Calculated effective hole masses for crystals of space group P-4m2

FLEUR MaX-R8.1 calculations with LDA gave the effective hole masses of the 15 crystals of space group P-4m2 set out in the table. The crystal structures had been relaxed beforehand with PBEsol. The mean atomic mass given in the table is simply taken from the formula of each crystal.

```
crystal     mean atomic mass (u)  hole mass (mₑ)
CdPbTe2                    143.7           0.510
CdPbSe2                    119.4           0.635
ZnCdSe2                     83.9           0.142
AlInAs2                     72.9           0.092
LuTaO4                      70.0           1.424
Al2SbAs                     62.7           0.177
GaAlAs2                     61.6           0.138
CdZnS2                      60.5           0.293
AlInP2                      50.9           0.235
Na2MgZnAs2                  47.6           0.132
AlBAs2                      46.9           0.215
GaAlP2                      39.7           0.264
InBN2                       38.4           0.320
MgZnO2                      30.4           0.856
B2PN                        16.7           0.257
```

In this table there is no clear relation between effective hole mass and mean atomic mass. Taking only the 5 crystals that contain arsenic gives a mean effective hole mass of 0.151 mₑ. The rest of the table gives 0.494 mₑ.